# Fermi velocity and lattice parameter a of crystals of the CdI2 type

Below are 16 crystals of the CdI2 type with their Fermi velocity and lattice parameter a. All values were calculated with PBEsol using Quantum ESPRESSO.

| crystal | mean Fermi velocity (×10⁵ m/s) | a (Å) |
|---|---|---|
| Sc2C | 2.116 | 3.29 |
| LiAu2 | 11.959 | 2.82 |
| Al2Ga | 13.697 | 2.85 |
| Al2Tl | 12.090 | 3.10 |
| Mo2N | 4.486 | 2.84 |
| Al2Ni | 5.992 | 2.78 |
| Al2In | 13.033 | 3.01 |
| Cu2Ir | 4.475 | 2.63 |
| TiW2 | 3.826 | 4.44 |
| CuPt2 | 4.598 | 2.71 |
| W2N | 4.620 | 2.80 |
| Hg2F | 10.286 | 2.97 |
| Al2Si | 13.274 | 2.82 |
| TaRe2 | 6.252 | 4.41 |
| NiRu2 | 3.688 | 2.63 |
| Co2Cu | 3.962 | 2.46 |

The largest lattice parameter a in the table belongs to TiW2 (4.44 Å), the smallest to Co2Cu (2.46 Å). Here lattice parameter a and Fermi velocity vary without a clear connection. Mean lattice parameter a: 2.60 Å for the 3 crystals that contain copper, 3.14 Å for the rest.